**Calculated ionisation energy, band gap and electron affinity of films that contain magnesium**

This page gives calculated ionisation energy, band gap and electron affinity for 12 films that contain magnesium. The calculations were done in VASP 6.6.1 at the LAK level. The crystal structures had been relaxed with PBEsol before these calculations.

```
crystal             crystal structure                    film  ionisation energy (eV)  band gap (eV)  electron affinity (eV)
MgSnN2(11-20)                    P3m1                   6.8 Å                    5.43            0.9                     4.6
NaMgAs(101)                    P4/nmm                  11.2 Å                    5.04            0.9                     4.2
Mg3ZnSnO5(100)                      –  9 Å, Sn at the surface                    5.42            1.1                     4.3
Mg3P2(11-20)                    P-3m1                   8.3 Å                    4.59            1.6                     3.0
Mg2ZnCdS4(11-20)                 R-3m                   7.4 Å                    5.57            1.7                     3.9
MgPbO2(100)                    P4/nmm                   6.0 Å                    4.79            1.9                     2.9
MgCd4Te2Se3(11-20)                R3m                   8.8 Å                    5.84            2.1                     3.7
MgZn2CdTe4(010)                    Cm                   8.8 Å                    5.58            2.5                     3.1
MgZnCd3Te5(11-20)                 R3m                   4.5 Å                    5.62            2.5                     3.1
MgTe(10-10)                    P6_3mc                   7.9 Å                    5.92            2.6                     3.3
MgCdSeS(11-20)                    R3m                   8.3 Å                    6.57            2.9                     3.6
MgO(10-10)                   wurtzite                  14.3 Å                    5.73            3.4                     2.3
```

The highest ionisation energy in the table belongs to MgCdSeS(11-20) (6.57 eV), the lowest ionisation energy to Mg3P2(11-20) (4.59 eV). There is a rough trend that the ionisation energy is higher where the band gap is larger. MgPbO2(100) and MgSnN2(11-20) go the other way. Although the band gap of MgPbO2(100) (1.9 eV) is larger than that of MgSnN2(11-20) (0.9 eV), the ionisation energy of MgPbO2(100) (4.79 eV) is lower than that of MgSnN2(11-20) (5.43 eV). The same happens with Mg3P2(11-20) and NaMgAs(101). Of the two, Mg3P2(11-20) has the larger band gap (1.6 eV vs. 0.9 eV), while its ionisation energy (4.59 eV) is lower than that of NaMgAs(101) (5.04 eV). The mean ionisation energy is 5.84 eV for the 5 crystals that contain cadmium and 5.27 eV for all other crystals in the table.